Calculated minimum direct gaps for crystals of space group Imma

This table contains 7 crystals of space group Imma with their minimum direct gaps, calculated with HSE06 in the unnamed code. Before the property calculations, each structure was relaxed with PBE. The mean atomic mass is not a calculated result. It follows from the chemical formula.

\begin{tabular}{lrr}
\hline
crystal & mean atomic mass (u) & minimum direct gap (eV) \\
\hline
TiSnS4 & 49 & 0.572 \\
ZrSnS4 & 56 & 1.095 \\
HfSnS4 & 71 & 1.115 \\
GeSnO2 & 56 & 2.890 \\
MgSnO2 & 44 & 2.939 \\
SrZrO3 & 45 & 5.254 \\
SrHfO3 & 63 & 5.683 \\
\hline
\end{tabular}

Minimum direct gap ranges from 0.572 eV for TiSnS4 to 5.683 eV for SrHfO3. The values of mean atomic mass give no clear indication of minimum direct gap here. Minimum direct gap increases at every step down the group in the series TiSnS4 0.572 eV, ZrSnS4 1.095 eV, HfSnS4 1.115 eV. Crystals that contain sulfur (3 entries) have a mean minimum direct gap of 0.927 eV, the others one of 4.191 eV.